Runs in GPAW with PBEsol gave the change in volume per atom, maximum gap near the Fermi level and distance to the site's neighbours of the 8 point defects in crystals that contain silicon listed in the table.

```
crystal     crystal structure                      defect  change in volume (%)  max. gap near the Fermi level (eV)  mean distance to neighbours (Å)
Si5Ge                    P2/m                       10% B                 −7.44                               0.214                           2.0766
Cu2HgSiSe4                I-4   B-doped, cell of 32 atoms                 −2.55                               0.224                           2.0964
Si2Ge5                   C2/m                      10% Sb                  4.19                               0.264                           2.6338
Si                       Cmcm  Sb-doped, cell of 36 atoms                  1.33                               0.268                           2.5741
SiGe2                    Imma  As-doped, cell of 30 atoms                  0.22                               0.376                           2.4920
SiGe                     C2/m                    16.7% Sb                  3.79                               0.432                           2.6009
TiSiC2                   P3m1   N-doped, cell of 36 atoms                 −0.52                               0.633                           1.9694
SiO2                   P3_221                     5.56% F                  5.49                               3.247                           2.0995
```

In most cases, a crystal with a larger change in volume per atom also showed a larger distance to the site's neighbours. SiO2 with 5.56% F and Sb-doped Si were one exception. Although SiO2 with 5.56% F had the larger change in volume per atom (5.49 %, against 1.33 % for Sb-doped Si), its distance to the site's neighbours of 2.0995 Å was smaller than the 2.5741 Å of Sb-doped Si. The mean distance to the site's neighbours was 2.4508 Å among the 4 crystals that contain germanium and 2.1848 Å among the rest.